### Values of minimum direct gaps for crystals of space group R-3m

The table lists the minimum direct gaps of 10 crystals of space group R-3m, calculated with optB88-vdW in Quantum ESPRESSO. The crystal structures had been relaxed beforehand with r2SCAN. The mean atomic mass is not a result of the calculations but follows from the formula.

| crystal | minimum direct gap (eV) | mean atomic mass (u) |
|---|---|---|
| MgCN2 | 4.67 | 16 |
| CaCN2 | 4.33 | 20 |
| MgGeN2 | 2.85 | 31 |
| SrCN2 | 4.00 | 32 |
| CdCN2 | 2.33 | 38 |
| SnCN2 | 1.54 | 40 |
| Y6ScAlN8 | 0.87 | 45 |
| Y6ScGaN8 | 0.90 | 48 |
| Y6ScInN8 | 0.91 | 50 |
| NaAuBr2 | 0.95 | 95 |

In the table, the largest minimum direct gap belongs to MgCN2 (4.67 eV) and the smallest minimum direct gap to Y6ScAlN8 (0.87 eV). A larger minimum direct gap mostly goes with a lower mean atomic mass. The tendency does not hold for NaAuBr2 and Y6ScAlN8: the minimum direct gap of NaAuBr2 is larger (0.95 eV against 0.87 eV), but its mean atomic mass, 95 u, is higher than that of Y6ScAlN8, 45 u. The minimum direct gap increases at each step of the series Y6ScAlN8 0.87 eV, Y6ScGaN8 0.90 eV, Y6ScInN8 0.91 eV, where a single element moves down its group. For the 5 crystals that contain carbon, the minimum direct gap averages 3.37 eV. The remaining crystals average 1.30 eV.